**Computed minimum direct gaps across crystals that contain indium**

What follows is a table of minimum direct gaps for 9 crystals that contain indium, computed with HSE06@PBE in GPAW 26.7.0. The crystal structures had been relaxed with r2SCAN before these calculations. Mean atomic masses are taken from the formulas rather than calculated.

```json
[
  {"crystal": "AlIn4As4P", "structure": "Cm", "mean atomic mass (u)": 82, "minimum direct gap (eV)": 0.78},
  {"crystal": "In4AsP3", "structure": "Cm", "mean atomic mass (u)": 78, "minimum direct gap (eV)": 1.02},
  {"crystal": "Al2InSbAs2", "structure": "Imm2", "mean atomic mass (u)": 73, "minimum direct gap (eV)": 1.08},
  {"crystal": "GaIn5P6", "structure": "P3m1", "mean atomic mass (u)": 69, "minimum direct gap (eV)": 1.16},
  {"crystal": "Ga3InAs2P2", "structure": "Cm", "mean atomic mass (u)": 67, "minimum direct gap (eV)": 1.46},
  {"crystal": "YIn4N5", "structure": "I4/m", "mean atomic mass (u)": 62, "minimum direct gap (eV)": 1.71},
  {"crystal": "Cs3RbLi2In2Cl12", "structure": "R3m", "mean atomic mass (u)": 58, "minimum direct gap (eV)": 4.75},
  {"crystal": "In6WO12", "structure": "R-3", "mean atomic mass (u)": 56, "minimum direct gap (eV)": 3.65},
  {"crystal": "CsInMo2O8", "structure": "P-3m1", "mean atomic mass (u)": 47, "minimum direct gap (eV)": 6.01}
]
```

For AlIn4As4P the minimum direct gap is 0.78 eV, the smallest in the set, whereas CsInMo2O8 reaches 6.01 eV, the largest. Mostly, the crystals with a higher mean atomic mass show a smaller minimum direct gap.

An exception shows up with Cs3RbLi2In2Cl12, whose mean atomic mass of 58 u is higher than that of In6WO12 (56 u). Its minimum direct gap, 4.75 eV, is nonetheless larger than the 3.65 eV of In6WO12. If you take the 4 crystals that contain arsenic, their minimum direct gap averages 1.08 eV, while the rest come to 3.46 eV.